The table below lists the interlayer binding energy, layer spacing and mean nearest-neighbour distance of 7 sheets that contain sulfur, all calculated with SevenNet-l3i5+D3(BJ) in SevenNet.

| crystal | form | binding energy of the two layers (J/m²) | layer spacing (Å) | mean nearest-neighbour distance (Å) |
|---|---|---|---|---|
| MoSeS | parallel, S over Mo | 0.51 | 6.101 | 2.45 |
| GeSeS | turned 180°, Se over Se | 0.34 | 5.707 | 2.48 |
| Al2SeS | parallel, Se over S | 0.15 | 8.530 | 2.39 |
| WS2 | turned 180°, S over S | 0.41 | 6.480 | 2.41 |
| InS | turned 180°, S over a hollow | 0.25 | 8.238 | 2.53 |
| Ga2SeS | turned 180°, Se over S | 0.21 | 8.295 | 2.41 |
| SnS2 | turned 180°, S over S | 0.21 | 6.550 | 2.58 |

- In most of the table, the interlayer binding energy falls as the layer spacing rises, so that a larger layer spacing tends to come with a lower interlayer binding energy.
- MoSeS and GeSeS go against the tendency. Although the layer spacing of MoSeS is larger (6.101 Å versus 5.707 Å), its interlayer binding energy is higher than that of GeSeS (0.51 J/m² versus 0.34 J/m²).
- The layer spacing ranges from 5.707 Å for GeSeS up to 8.530 Å for Al2SeS.
- WS2 and SnS2 have nearly the same layer spacing, 6.480 Å and 6.550 Å, but clearly different interlayer binding energies: 0.41 J/m² and 0.21 J/m².